Crystals that contain lead: density, mean nearest-neighbour distance and minimum direct gap

Here are calculated values for 8 crystals that contain lead, covering density, mean nearest-neighbour distance and minimum direct gap, obtained with PBEsol+D3(BJ) using SIESTA 5.4.2.

<table>
<tr><th>crystal</th><th>structure</th><th>density (g/cm³)</th><th>mean nearest-neighbour distance (Å)</th><th>minimum direct gap (eV)</th></tr>
<tr><td>BaSrPb2O6</td><td>Imm2</td><td>8.0</td><td>2.253</td><td>0.43</td></tr>
<tr><td>Ba2PbO4</td><td>I4/mmm</td><td>7.4</td><td>2.262</td><td>1.56</td></tr>
<tr><td>CsPbF3</td><td>cubic perovskite</td><td>6.0</td><td>2.589</td><td>2.56</td></tr>
<tr><td>Zn3Pb3Te5S</td><td>P3m1</td><td>6.1</td><td>2.730</td><td>1.22</td></tr>
<tr><td>HgPbTeSe</td><td>P6_3mc</td><td>7.7</td><td>2.793</td><td>0.74</td></tr>
<tr><td>CdPbTe2</td><td>P3m1</td><td>6.2</td><td>2.861</td><td>1.45</td></tr>
<tr><td>PbSe</td><td>zinc blende</td><td>6.1</td><td>2.940</td><td>1.12</td></tr>
<tr><td>CsPbCl3</td><td>cubic perovskite</td><td>4.3</td><td>3.021</td><td>1.74</td></tr>
</table>

- Looking at the minimum direct gap, the extremes are CsPbF3 at 2.56 eV and BaSrPb2O6 at 0.43 eV.
- As a rough rule in this table, the density is lower for crystals whose minimum direct gap is larger, although not every pair follows it.
- One pair that goes against the trend is Ba2PbO4 and PbSe. The minimum direct gap is 1.56 eV for Ba2PbO4 and 1.12 eV for PbSe, while the density is 7.4 g/cm³ and 6.1 g/cm³, so the density of Ba2PbO4 is higher despite its larger minimum direct gap.